### Surface energy and mean nearest-neighbour distance across films with (001) faces

I calculated the surface energy and mean nearest-neighbour distance for 15 films with (001) faces with MACE-MPA-0, using MACE, and put the results in the table below.

```
crystal       crystal structure    film  surface energy (J/m²)  mean nearest-neighbour distance (Å)
LuBi(001)             rock salt   6.1 Å                  0.418                                 3.11
VW2Si6(001)                Immm  19.0 Å                  2.550                                 2.54
Al2Cu3(001)                C2/m  12.7 Å                  1.398                                 2.52
FeTe2(001)                 Pnnm  11.5 Å                  0.827                                 2.47
MnFe2(001)               I4/mmm  21.1 Å                  2.745                                 2.46
CoIrSi2(001)               P2_1   9.2 Å                  1.708                                 2.37
InN(001)              rock salt   7.0 Å                  0.766                                 2.34
LaLuO3(001)                Pnma  11.6 Å                  1.187                                 2.21
NaLuO2(001)            I4_1/amd   5.0 Å                  0.963                                 2.20
Ta2C(001)                 Fd-3m   6.6 Å                  2.602                                 2.14
HfO2(001)                P2_1/c   5.2 Å                  0.981                                 1.98
ZrTiO4(001)                P2_1  10.1 Å                  2.095                                 1.98
FeB(001)                   Pnma   6.0 Å                  2.799                                 1.91
TiO2(001)                P2_1/c   4.9 Å                  0.413                                 1.83
YC2(001)                 I4/mmm  12.3 Å                  1.484                                 1.68
```

The surface energy ranges from 0.413 J/m² for TiO2(001) up to 2.799 J/m² for FeB(001). There's no clear trend linking the mean nearest-neighbour distance to the surface energy among these crystals. A similar surface energy doesn't mean a similar mean nearest-neighbour distance here. LuBi(001) and TiO2(001) have 0.418 J/m² and 0.413 J/m², but 3.11 Å and 1.83 Å.